The table holds calculated band gaps. It covers 9 crystals that contain gallium. The method is PBE+D3(BJ), and the program is GPAW. The input structures had been relaxed with PBE. The mean atomic mass is derived from the formula, not from the calculations.

| crystal | structure | band gap (eV) | mean atomic mass (u) |
|---|---|---|---|
| GaIn2Sb3 | P3m1 | 0.0 | 110.77 |
| Ga2SbAs | Pmm2 | 0.0 | 84.03 |
| AlGa2Sb2As | P3m1 | 0.0 | 80.81 |
| AlGaIn2As2N2 | Pmm2 | 0.0 | 63.03 |
| Al2GaAs3 | Cmc2_1 | 1.3 | 58.08 |
| Ga2CdS4 | I-4 | 2.1 | 54.30 |
| Al3Ga2InP6 | Cm | 1.6 | 43.42 |
| AlGaIn2O6 | Cm | 1.4 | 42.23 |
| Al2GaBN4 | Aem2 | 3.0 | 23.82 |

The mean band gap is 0.0 eV for the 3 crystals that contain antimony. For the remaining crystals it is 1.6 eV. Where the band gap is larger, the mean atomic mass is usually lower. Ga2CdS4 and AlGaIn2O6 run against this tendency. The band gap of Ga2CdS4 is larger, at 2.1 eV against 1.4 eV. Yet its mean atomic mass is higher, at 54.30 u against 42.23 u.